Below are calculated values for 6 crystals with the rock-salt structure that contain oxygen. The table gives the band gap and lattice parameter a, computed with rVV10 in the unnamed code.

| crystal | band gap (eV) | a (Å) |
|---|---|---|
| NiO | 0.0 | 4.25 |
| MgO | 4.5 | 4.25 |
| CdO | 0.0 | 4.78 |
| CaO | 3.6 | 4.83 |
| SnO | 0.0 | 5.15 |
| SrO | 3.2 | 5.19 |

The lattice parameter a does not follow the band gap in any clear way here. The series MgO 4.25 Å, CaO 4.83 Å, SrO 5.19 Å replaces one element by the next one down its group. The lattice parameter a increases at every step.